### Crystals of space group R-3 that contain oxygen: band gaps

We calculated the band gaps for 13 crystals of space group R-3 that contain oxygen using PBE in ABINIT, and the results are gathered in the table. No calculation is behind the mean atomic mass. It is fixed by the composition given in the formula.

```
crystal,band gap (eV),mean atomic mass (u)
Tl6TeO6,1.523,111.53
TaNbAg2O6,1.550,58.56
MgOsO3,0.000,52.51
GaInO3,1.463,46.51
Na2TaSbO6,2.765,44.47
CdHgC2O6,1.473,43.30
GePbB2O6,3.549,39.74
Li2TaNbO6,2.824,38.37
ZnGeO3,2.244,37.20
TiGeO3,1.474,33.70
LiNbO3,3.951,29.57
Al3GaO6,4.550,24.67
Li8HfO6,5.430,22.00
```

The largest band gap in the table belongs to Li8HfO6, at 5.430 eV. At the other end, MgOsO3 has the smallest band gap, at 0.000 eV. By and large, the mean atomic mass and the band gap move in opposite directions here: where the mean atomic mass is higher, the band gap is usually smaller. A case that breaks the pattern is Na2TaSbO6. Its mean atomic mass of 44.47 u is higher than the 33.70 u of TiGeO3, and yet its band gap, at 2.765 eV, is larger than the 1.474 eV of TiGeO3. Among these crystals, 3 contain lithium. Their mean band gap is 4.068 eV, while the rest have a mean band gap of 2.059 eV. As a rule, measured band gaps are larger than those obtained with PBE.